## Calculated degree of spin polarisation near the Fermi level and net spin moment per atom for crystals of space group R3

We start from a table of 8 crystals of space group R3. The columns give the degree of spin polarisation near the Fermi level and net spin moment per atom, which were obtained from r2SCAN calculations run in VASP 6.6.1. Before these calculations, the crystal structures had been relaxed with PBEsol.

\begin{tabular}{lrr}
\hline
crystal & degree of spin polarisation (\%) & net moment per atom (μB) \\
\hline
Fe3Co3Pd & 64 & 2.0 \\
MnCo3Sn3Pb & 34 & 0.7 \\
Fe2BiSbO6 & 100 & 0.6 \\
NbCr2AlSe6 & 97 & 0.4 \\
GaCo4Ge3 & 19 & 0.4 \\
InCo4Ge3 & 51 & 0.4 \\
AlCo4Ge3 & 2 & 0.4 \\
CdCuSn2O6 & 100 & 0.1 \\
\hline
\end{tabular}

If we sort the crystals by net spin moment per atom, the degree of spin polarisation near the Fermi level values come out in no recognisable order. The mean degree of spin polarisation near the Fermi level is 34 % for the 5 crystals that contain cobalt and 99 % for those that do not.